**Computed ionisation energy and minimum direct gap for films that contain aluminium**

Listed below are the ionisation energy and minimum direct gap of 17 films that contain aluminium. All values were calculated with HSE06@PBE in GPAW 26.7.0. Prior to these calculations, the structures were relaxed with LDA.

| crystal | crystal structure | film | ionisation energy (eV) | minimum direct gap (eV) |
|---|---|---|---|---|
| Al2O3(0001) | R-3c | 12.9 Å | 7.71 | 6.45 |
| AlGaO3(100) | C2/m | 17.3 Å | 8.10 | 5.20 |
| AlN(110) | zinc blende | 9.2 Å | 6.58 | 4.28 |
| TaAlO4(100) | I-4m2 | 5.7 Å | 7.26 | 3.91 |
| Al2CO(11-20) | P-6m2 | 8.6 Å | 5.72 | 3.63 |
| Al2GaInO6(10-10) | P-3m1 | 8.2 Å | 7.22 | 3.50 |
| Ga3AlN4(010) | Cm | 7.9 Å | 6.55 | 3.34 |
| AlGa2P3(11-20) | P3m1 | 3.8 Å | 6.19 | 2.92 |
| GaAlN2(11-20) | P3m1 | 4.7 Å | 6.25 | 2.88 |
| GaAlP2(11-20) | P3m1 | 7.6 Å | 6.15 | 2.60 |
| AlGa4As5(010) | Cm | 4.0 Å | 5.69 | 2.45 |
| AlGaInAs3(11-20) | P3m1 | 4.1 Å | 5.70 | 2.45 |
| AlAgTe2(110) | I-42d | 8.8 Å | 5.81 | 2.23 |
| AlInS3(10-10) | P6_3/mmc | 13.5 Å | 6.17 | 1.83 |
| GaAl3As4(010) | Cm | 6.0 Å | 5.82 | 1.63 |
| Ga3AlAs4(010) | Cm | 6.0 Å | 5.73 | 1.49 |
| AlIn3As4(010) | Cm | 6.3 Å | 5.35 | 1.21 |

The minimum direct gap ranges from 1.21 eV for AlIn3As4(010) to 6.45 eV for Al2O3(0001). Where the minimum direct gap is larger, the ionisation energy is mostly higher as well. Al2CO(11-20) runs against this tendency: its minimum direct gap is larger than that of AlInS3(10-10) (3.63 eV vs. 1.83 eV), but its ionisation energy is lower (5.72 eV vs. 6.17 eV).